### Films with (10-10) faces: minimum direct gap, electron affinity and ionisation energy

The table lists the minimum direct gap, electron affinity and ionisation energy of 17 films with (10-10) faces. All values were calculated with HSE06@PBE in GPAW 26.7.0. Before these calculations, all structures were relaxed with PBEsol.

| crystal | crystal structure | film | minimum direct gap (eV) | electron affinity (eV) | ionisation energy (eV) |
|---|---|---|---|---|---|
| SiGe(10-10) | wurtzite | 10.1 Å, H-capped | 1.461 | 3.29 | 4.75 |
| Ga5InN6(10-10) | P31m | 14.6 Å | 2.639 | 4.15 | 6.79 |
| AlAs(10-10) | wurtzite | 6.9 Å | 2.425 | 3.55 | 5.80 |
| BaP2C(10-10) | R-3m | 9.0 Å | 1.570 | 3.36 | 4.77 |
| SiO2(10-10) | P3_221 | 11.4 Å | 4.499 | 4.23 | 8.72 |
| GaAs(10-10) | – | 10 Å, As at the surface | 1.650 | 3.65 | 5.28 |
| AlN(10-10) | wurtzite | 16.2 Å | 4.118 | 2.58 | 6.59 |
| ZnSe(10-10) | wurtzite | 10.3 Å | 2.725 | 3.59 | 6.32 |
| Ba3BrCl5(10-10) | – | 14 Å, Br at the surface | 5.797 | 2.08 | 7.79 |
| AlP(10-10) | wurtzite | 10.0 Å | 2.727 | 3.60 | 6.18 |
| LuF3(10-10) | P-3m1 | 13.4 Å | 9.706 | 1.73 | 11.22 |
| Sr2MgH6(10-10) | – | 9 Å, H at the surface | 2.422 | 1.05 | 3.47 |
| Si5Se2O8(10-10) | – | 7 Å, Se at the surface | 2.559 | 4.28 | 6.83 |
| Ga4InN5(10-10) | – | 14 Å, In at the surface | 1.580 | 3.98 | 5.56 |
| Si(10-10) | P6_3/mmc | 9.9 Å, H-capped | 1.414 | 3.50 | 4.91 |
| GaN(10-10) | wurtzite | 5.5 Å | 3.154 | 3.52 | 6.62 |
| MgZn5O6(10-10) | P31m | 14.6 Å | 3.152 | 4.58 | 7.73 |

Where the minimum direct gap is larger, the ionisation energy is mostly higher too. An exception appears with AlN(10-10) and Si5Se2O8(10-10). With 4.118 eV, AlN(10-10) has the larger minimum direct gap, while Si5Se2O8(10-10) has 2.559 eV. The ionisation energy of AlN(10-10), 6.59 eV, is lower than the 6.83 eV of Si5Se2O8(10-10). A further counterexample is Sr2MgH6(10-10) compared with Si(10-10). The minimum direct gap of Sr2MgH6(10-10) is 2.422 eV. The minimum direct gap of Si(10-10) is 1.414 eV. Even so, the ionisation energy of Sr2MgH6(10-10) is lower: 3.47 eV for Sr2MgH6(10-10) against 4.91 eV for Si(10-10). LuF3(10-10) has the largest minimum direct gap of the table, 9.706 eV. Si(10-10) has the smallest, 1.414 eV.